The table below lists the band gap and effective electron mass of 11 crystals that contain caesium, calculated with AM05 in VASP. Prior to these calculations, the geometries were relaxed using another method, PBEsol. Unlike the other columns, the mean atomic mass is taken from the formula rather than from the calculations. It should be kept in mind that AM05 usually underestimates band gaps compared with measurement.

```
crystal               mean atomic mass (u)  band gap (eV)  electron mass (mₑ)
Cs2Ge2BrCl5 (Cmmm)                   66.82            0.5               0.107
Cs2Ba2BrCl5 (Cmmm)                   79.76            4.7               0.460
Cs2Ca2BrCl5 (Cmmm)                   60.31            5.2               0.586
CsKAg4IBrCl4 (Pm)                    79.34            2.2               0.476
Cs4TiSnCl12 (P4/mmm)                 62.42            2.3               3.334
CsKAg2O2 (Immm)                      69.96            1.6               0.495
Cs2Sn2BrCl5 (Cmmm)                   76.04            0.5               0.121
CsKMnH6 (F-43m)                      25.89            2.2               3.251
CsK3Ag4O4 (Imm2)                     62.14            1.6               0.539
Cs3KAg4O4 (Imm2)                     77.78            1.5               0.446
CsKSe (half-Heusler)                 83.66            2.0               0.337
```

Where a crystal has a larger band gap than another, its effective electron mass is in most cases larger as well. An exception is found for Cs2Ba2BrCl5 and CsK3Ag4O4: Cs2Ba2BrCl5 has the larger band gap of the two (4.7 eV against 1.6 eV), yet its effective electron mass is smaller (0.460 mₑ against 0.539 mₑ). The mean effective electron mass is 0.350 mₑ for the 5 crystals that contain bromine and 1.400 mₑ for all others in the table.